### Calculated effective electron mass and mean nearest-neighbour distance for sheets that contain tin

This entry collects effective electron mass and mean nearest-neighbour distance of 12 sheets that contain tin, each obtained with rev-vdW-DF2 in VASP.

```
crystal	form	electron mass (mₑ)	mean nearest-neighbour distance (Å)
Sn4Te2SeS	single layer	0.19	2.7789
GeSnS2	2 layers	0.25	2.4999
GeSnSeS	2 layers	0.48	2.5544
Sn2SbS2I3	single layer	0.30	2.7587
SnSe2	4 layers	0.32	2.7441
SnPbTe2	3 layers	0.10	2.9827
SnSb2Te4	single layer	0.10	3.0728
Sn2TeSe	2 layers	0.12	2.8355
SnPS3	2 layers	0.73	2.2239
Ge5Sn3Se5S3	2 layers	0.25	2.5696
Sn2BiSb3Te8	2 layers	0.10	3.0713
Sn2SeS	3 layers	0.17	2.6844
```

The mean nearest-neighbour distance ranges from 2.2239 Å for SnPS3 to 3.0728 Å for SnSb2Te4. A larger effective electron mass generally goes with a smaller mean nearest-neighbour distance across these crystals. Compare SnSe2 with GeSnS2: the effective electron mass is 0.32 mₑ against 0.25 mₑ, while the mean nearest-neighbour distance is 2.7441 Å against 2.4999 Å, so the mean nearest-neighbour distance of SnSe2 is larger despite its larger effective electron mass.